Results for films that contain sulfur: band gap and electron affinity

This table contains calculated values of band gap and electron affinity for 6 films that contain sulfur. The calculations used PBEsol+D3 and were carried out in GPAW. Structures used in these calculations had been relaxed with r2SCAN.

```
crystal          crystal structure    film  band gap (eV)  electron affinity (eV)
GaInS3(11-20)                  R3c   6.4 Å          1.122                     4.9
BeS(10-10)                wurtzite  17.7 Å          4.710                     1.6
BaCSNCl(010)                P2_1/m   9.3 Å          4.006                     1.7
Cd5SeS4(100)                  Imm2   8.3 Å          1.604                     4.4
MgBeHgS3(11-20)               P3m1   7.7 Å          1.943                     3.9
ZnHgTeS(11-20)                P3m1   8.6 Å          1.209                     4.4
```

The largest value of electron affinity is found for GaInS3(11-20), the smallest for BeS(10-10). The two values are 4.9 eV and 1.6 eV. On the whole, band gap decreases as electron affinity increases. Entries with a larger electron affinity mostly show a smaller band gap.